# Density and band gap across crystals that contain arsenic, as calculated

Using PBEsol as implemented in the unnamed code, we computed the density and band gap of 11 crystals that contain arsenic, and the table shows them side by side.

```json
[
  {"crystal": "Ga2AsP", "structure": "Ima2", "density (g/cm³)": 4.77, "band gap (eV)": 1.00},
  {"crystal": "Al2InAs3", "structure": "I-4m2", "density (g/cm³)": 4.45, "band gap (eV)": 0.99},
  {"crystal": "WAs2", "structure": "P6_222", "density (g/cm³)": 11.60, "band gap (eV)": 0.00},
  {"crystal": "Ga6SbAs4P", "structure": "P3m1", "density (g/cm³)": 5.20, "band gap (eV)": 0.00},
  {"crystal": "GaAl3As4", "structure": "R3m", "density (g/cm³)": 4.10, "band gap (eV)": 1.17},
  {"crystal": "ScAlIn4As6", "structure": "P3m1", "density (g/cm³)": 4.99, "band gap (eV)": 0.42},
  {"crystal": "Al5GaAs3N3", "structure": "P3m1", "density (g/cm³)": 4.11, "band gap (eV)": 0.00},
  {"crystal": "Fe3As", "structure": "Pm-3n", "density (g/cm³)": 8.64, "band gap (eV)": 0.00},
  {"crystal": "Al3InAs3P", "structure": "Cm", "density (g/cm³)": 4.01, "band gap (eV)": 1.32},
  {"crystal": "Al3BAs4", "structure": "P3m1", "density (g/cm³)": 3.96, "band gap (eV)": 0.19},
  {"crystal": "Ga4SbAs3", "structure": "Cm", "density (g/cm³)": 5.40, "band gap (eV)": 0.00}
]
```

Among the 3 crystals that contain indium, the mean band gap is 0.91 eV, compared with 0.29 eV among the others. In most rows, band gap and density pull in opposite directions: a larger band gap usually comes with a lower density. The rule does not hold for every pair. Ga2AsP has a larger band gap than Al3BAs4 (1.00 eV against 0.19 eV), yet a higher density (4.77 g/cm³ against 3.96 g/cm³).